# Minimum optical phonon frequency and volume per atom of crystals that contain nickel

I calculated the minimum optical phonon frequency and volume per atom of 11 crystals that contain nickel with PBEsol in the unnamed plane-wave code, and the table below lists the results.

```json
[
  {"crystal": "AlNiBN", "structure": "P4/nmm", "min. optical phonon at Γ (cm⁻¹)": -305, "volume per atom (Å³)": 9.20},
  {"crystal": "CrNi4", "structure": "I4/m", "min. optical phonon at Γ (cm⁻¹)": 213, "volume per atom (Å³)": 10.41},
  {"crystal": "Ni5Sn", "structure": "R32", "min. optical phonon at Γ (cm⁻¹)": 116, "volume per atom (Å³)": 11.76},
  {"crystal": "TiNi4Ge3", "structure": "Im-3m", "min. optical phonon at Γ (cm⁻¹)": -45, "volume per atom (Å³)": 12.41},
  {"crystal": "Al3NiCu2", "structure": "P-3m1", "min. optical phonon at Γ (cm⁻¹)": 113, "volume per atom (Å³)": 12.42},
  {"crystal": "Zn2NiPt", "structure": "Pmmm", "min. optical phonon at Γ (cm⁻¹)": 117, "volume per atom (Å³)": 12.78},
  {"crystal": "NiPdSi2", "structure": "Pmn2_1", "min. optical phonon at Γ (cm⁻¹)": 110, "volume per atom (Å³)": 13.24},
  {"crystal": "AlNiAg2", "structure": "F-43m", "min. optical phonon at Γ (cm⁻¹)": 137, "volume per atom (Å³)": 14.46},
  {"crystal": "Ga4Ni", "structure": "I4/mmm", "min. optical phonon at Γ (cm⁻¹)": 77, "volume per atom (Å³)": 16.46},
  {"crystal": "Ni5AuSn6", "structure": "R-3", "min. optical phonon at Γ (cm⁻¹)": 70, "volume per atom (Å³)": 17.62},
  {"crystal": "In6Ni", "structure": "P4/mmm", "min. optical phonon at Γ (cm⁻¹)": 15, "volume per atom (Å³)": 22.84}
]
```

There is no clear tendency linking the volume per atom to the minimum optical phonon frequency among these crystals.

A negative value in this table of phonon frequencies stands for an imaginary frequency. I take that to mean the structure is not stable in this form.